# Values of density, lattice parameter a and band gap for crystals of space group P-3m1

The table lists the density, lattice parameter a and band gap of 6 crystals of space group P-3m1, calculated with RPBE in Quantum ESPRESSO.

```
crystal	density (g/cm³)	a (Å)	band gap (eV)
SiGe	3.7	3.98	0.000
La2O3	6.3	3.96	3.928
Al3Ni2Rh	6.4	4.18	0.000
Sb2O3	6.5	3.85	0.505
Al3RhRu2	7.8	4.27	0.000
Bi2O3	9.6	3.91	1.240
```

Crystals with a larger lattice parameter a tend to have a smaller band gap. A deviation: La2O3 has lattice parameter a 3.96 Å and band gap 3.928 eV, while Sb2O3 has lattice parameter a 3.85 Å and band gap 0.505 eV. Although the lattice parameter a of La2O3 is larger, its band gap is larger. The lattice parameter a is largest for Al3RhRu2 and smallest for Sb2O3, at 4.27 Å and 3.85 Å respectively.